### Band gaps of crystals of space group Ama2

Below are 7 crystals of space group Ama2. Their band gaps were calculated with r2SCAN. The program was GPAW. The crystal structures were relaxed beforehand with PBEsol. Note the difference between the columns. The mean atomic mass follows from the formula, not from the calculations.

| crystal | band gap (eV) | mean atomic mass (u) |
|---|---|---|
| CaCu2GeTe4 | 0.00 | 94 |
| TaNbC2 | 0.00 | 74 |
| ZnAg2SnS4 | 0.36 | 66 |
| Ga2PbO4 | 3.91 | 59 |
| MgAg2GeS4 | 1.09 | 55 |
| SiGe | 0.66 | 50 |
| Al2PbO4 | 4.40 | 46 |

Compare the band gap with the mean atomic mass. Where the band gap is larger, the mean atomic mass tends to be lower. Not every pair follows the trend. For Ga2PbO4, the band gap is 3.91 eV and the mean atomic mass is 59 u. For SiGe, they are 0.66 eV and 50 u. So Ga2PbO4 has the larger band gap but the higher mean atomic mass. Take the 3 crystals that contain germanium. Their band gaps average 0.58 eV. The remaining crystals average 2.17 eV.